**Density of states near the Fermi level, minimum optical phonon frequency, maximum zone-centre phonon frequency without LO shift and volume per atom of crystals that contain copper**

The table covers 10 crystals that contain copper. Each row gives density of states near the Fermi level, minimum optical phonon frequency, maximum zone-centre phonon frequency without LO shift and volume per atom as calculated with PBEsol, using Quantum ESPRESSO.

```
crystal,structure,DOS within 0.2 eV of the Fermi level (states/eV per atom),min. optical phonon at Γ (cm⁻¹),"max. phonon at Γ, no LO shift (cm⁻¹)",volume per atom (Å³)
Al2CuAg,Heusler,0.390,95.7,239,14.55
SrCu5,P6/mmm,0.498,83.9,261,15.22
Cu3IO,Pm-3m,0.308,-111.4,318,14.27
LiCu2Si,Heusler,0.221,145.2,453,11.38
ZnCuN,half-Heusler,0.155,-237.1,197,10.71
Al3Cu5,Cmmm,0.177,66.6,354,12.36
CuS2,Pnnm,0.410,84.5,504,15.74
TiTaCu2,Heusler,1.236,128.7,237,14.24
Al2Cu,I4/mcm,0.337,146.1,328,14.43
ScInCu2,Heusler,0.360,121.1,239,15.69
```

The density of states near the Fermi level and the volume per atom mostly go together. A higher density of states near the Fermi level usually comes with a larger volume per atom. TiTaCu2 and ScInCu2 go against this: TiTaCu2 has the higher density of states near the Fermi level (1.236 states/eV per atom against 0.360 states/eV per atom), yet its volume per atom is smaller, 14.24 Å³ against 15.69 Å³.

Keep in mind that the table gives imaginary phonon frequencies as negative values. A structure with such a frequency is not stable in this form.